A table of point defects in crystals that contain selenium with their distance to the site's neighbours and change in volume per atom

In this exercise we look at 16 point defects in crystals that contain selenium. For each one, the distance to the site's neighbours and change in volume per atom were calculated with PET-OMat-S+D3(BJ), using UPET.

| crystal | crystal structure | defect | mean distance to neighbours (Å) | change in volume (%) |
|---|---|---|---|---|
| Zn2SeS | P-4m2 | Sb-doped, cell of 32 atoms | 2.5392 | 2.6 |
| Cd2TeSe | R3m | Bi-doped, cell of 28 atoms | 2.9606 | 1.9 |
| Bi3Te2Se | P3m1 | Br-doped, cell of 36 atoms | 3.0843 | 1.0 |
| ZrSnSe2S2 | P3m1 | As-doped, cell of 24 atoms | 2.6881 | 0.6 |
| Mo2SeS3 | P3m1 | Cl-doped, cell of 24 atoms | 2.4807 | 0.5 |
| InSe | R3m | Cl-doped, cell of 28 atoms | 2.7453 | 0.5 |
| MgZnSe2 | R-3m | Br-doped, cell of 52 atoms | 2.8566 | 0.4 |
| Mg6TeSeS4 | P3m1 | Cl-doped, cell of 48 atoms | 2.6588 | 0.3 |
| Al4TeSe2S | P3m1 | 25% Sn, +0.75% biaxial strain in the (0001) plane | 2.6907 | 0.3 |
| SnSeS | P6_3mc | 25% Sb, +1.6% biaxial strain in the (0001) plane | 2.7434 | 0.1 |
| Se | P3_121 | 3.7% Cl | 2.6637 | -0.5 |
| W3MoTe4Se4 | Cm | 12.5% Sb | 2.7575 | -0.6 |
| W4Te2Se3S3 | P3m1 | Cl-doped, cell of 36 atoms | 2.4496 | -0.7 |
| Sb2Te2Se | R3m | Mg-doped, cell of 35 atoms | 2.8867 | -1.4 |
| WSeS | P-6m2 | N-doped, cell of 24 atoms | 2.0352 | -1.6 |
| BiSbTe2Se | Pm | 12.5% P | 2.7016 | -3.4 |

Of all the crystals listed, Sb-doped Zn2SeS has the largest change in volume per atom, 2.6 %, while BiSbTe2Se with 12.5% P has the smallest, -3.4 %. There is no obvious tendency linking distance to the site's neighbours and change in volume per atom among these crystals. A useful pair to look at is Al4TeSe2S with 25% Sn and BiSbTe2Se with 12.5% P. With a distance to the site's neighbours of 2.6907 Å and 2.7016 Å they are close, yet the change in volume per atom is 0.3 % for Al4TeSe2S with 25% Sn and -3.4 % for BiSbTe2Se with 12.5% P.